### Calculated birefringence, shear modulus, refractive index and Debye temperature of crystals of four elements

Each row gives the calculated birefringence, shear modulus, refractive index and Debye temperature for one of 13 crystals of four elements. The calculations used PBEsol, run in VASP. Whether each of these crystals can be synthesised is not established by such calculations. Some of them exist only on paper.

```
crystal    structure  birefringence, extraordinary less ordinary index  shear modulus (GPa)  long-wavelength refractive index  elastic Debye temperature (K)
Mg2TiGeO6         R3                                           -0.2186                 90.1                               2.1                         696.59
LaSc2AlO6         R3                                           -0.1291                 88.7                               2.2                         613.32
MgScGaO4         R3m                                           -0.0782                 68.6                               2.0                         595.51
Zn2AlPN4         I-4                                           -0.0393                109.7                               2.3                         718.40
NaLaTi2O6     P4/mmm                                           -0.0227                 99.2                               2.5                         650.62
Li6BrClO2     P4/mmm                                           -0.0040                 40.3                               1.9                         562.08
ZrSi4GeN8      F-43m                                            0.0000                135.5                               2.6                         826.87
Ba2BiAsO6      Fm-3m                                            0.0000                 67.1                               2.4                         406.93
Li6PIO5        F-43m                                            0.0000                 36.6                               1.8                         501.94
Ba2NbAlO6      Fm-3m                                            0.0000                104.4                               2.2                         569.88
Cs2NaYCl6      Fm-3m                                            0.0000                 11.4                               1.7                         199.48
Be2AlCuS4      I-42m                                            0.0204                 48.6                               2.5                         523.99
KLi2AsO4       I-42m                                            0.0209                 32.5                               1.7                         455.35
```

- Crystals with a higher Debye temperature tend to have a higher shear modulus as well.
- An exception is Mg2TiGeO6. With a higher Debye temperature than Ba2NbAlO6 (696.59 K and 569.88 K), it has the lower shear modulus (90.1 GPa and 104.4 GPa).
- The shear modulus ranges from 11.4 GPa for Cs2NaYCl6 to 135.5 GPa for ZrSi4GeN8.